# Table of calculated volume per atom and density for crystals with the hcp structure

The volume per atom and density reported here for 13 crystals with the hcp structure are calculated values. They were obtained with the unnamed code, using PBE+SOC.

```json
[
  {"crystal": "Rb", "volume per atom (Å³)": 91.2, "density (g/cm³)": 1.6},
  {"crystal": "Y", "volume per atom (Å³)": 32.9, "density (g/cm³)": 4.5},
  {"crystal": "La", "volume per atom (Å³)": 37.5, "density (g/cm³)": 6.2},
  {"crystal": "Ge", "volume per atom (Å³)": 19.3, "density (g/cm³)": 6.3},
  {"crystal": "Yb", "volume per atom (Å³)": 33.7, "density (g/cm³)": 8.5},
  {"crystal": "Cu", "volume per atom (Å³)": 12.0, "density (g/cm³)": 8.8},
  {"crystal": "Mo", "volume per atom (Å³)": 16.1, "density (g/cm³)": 9.9},
  {"crystal": "Pb", "volume per atom (Å³)": 32.3, "density (g/cm³)": 10.7},
  {"crystal": "Tl", "volume per atom (Å³)": 30.9, "density (g/cm³)": 11.0},
  {"crystal": "Pd", "volume per atom (Å³)": 15.4, "density (g/cm³)": 11.5},
  {"crystal": "Rh", "volume per atom (Å³)": 14.1, "density (g/cm³)": 12.1},
  {"crystal": "Ru", "volume per atom (Å³)": 13.8, "density (g/cm³)": 12.2},
  {"crystal": "Ir", "volume per atom (Å³)": 14.6, "density (g/cm³)": 21.8}
]
```

The density is highest for Ir (21.8 g/cm³) and lowest for Rb (1.6 g/cm³). Where the volume per atom is larger, the density is mostly lower. An exception to this trend is Pd: its volume per atom is larger than that of Cu (15.4 Å³ vs 12.0 Å³), yet its density is higher (11.5 g/cm³ vs 8.8 g/cm³). Pd is denser than Cu even though more volume is occupied per atom in Pd. This follows from the mean atomic mass, which is 106 u for Pd and 64 u for Cu. Pb and Ge constitute a further exception. The volume per atom of Pb (32.3 Å³) is larger than that of Ge (19.3 Å³), but its density (10.7 g/cm³) is higher than that of Ge (6.3 g/cm³). Although Pb has the larger volume per atom, it is the denser of the two, because its atoms are heavier on average (207 u against 73 u for Ge).